The following table contains calculated values of band gap and effective electron mass for 6 crystals that contain oxygen. The calculations were carried out in VASP with v2-sregTM. The structures were not relaxed in these calculations. They had already been relaxed with r2SCAN. The column of mean atomic mass was not produced by the calculations. It is simply worked out from the formula.

```
crystal     structure  band gap (eV)  electron mass (mₑ)  mean atomic mass (u)
Mg3ZnSi2O8       R-3m           4.01                0.37                 23.03
Mg3ZnGe2O8       R-3m           2.74                0.31                 29.40
Mg3ZnSn2O8       R-3m           1.55                0.26                 35.98
LiInO2           R-3m           2.60                0.33                 38.44
BaCaHf2O6      P4/mmm           3.82                0.49                 63.04
HfSnO3            R3m           2.78                0.39                 69.04
```

Of all crystals in the table, BaCaHf2O6 has the largest effective electron mass, 0.49 mₑ, while Mg3ZnSn2O8 has the smallest effective electron mass, 0.26 mₑ. A larger band gap mostly goes with a larger effective electron mass in this table, but not in every case. An exception to this tendency is formed by Mg3ZnSi2O8 and BaCaHf2O6. The band gap of Mg3ZnSi2O8 is larger (4.01 eV against 3.82 eV), yet its effective electron mass (0.37 mₑ) is smaller than that of BaCaHf2O6 (0.49 mₑ). The table can be split into the 3 crystals that contain zinc and the rest. The mean effective electron mass is 0.31 mₑ for the first group and 0.40 mₑ for the second. A single element is replaced by the next one down its group in the series Mg3ZnSi2O8 0.37 mₑ, Mg3ZnGe2O8 0.31 mₑ, Mg3ZnSn2O8 0.26 mₑ. At each step, the effective electron mass falls. Some of the crystals considered here exist only on paper, and calculations of this kind cannot show whether all of them can be made.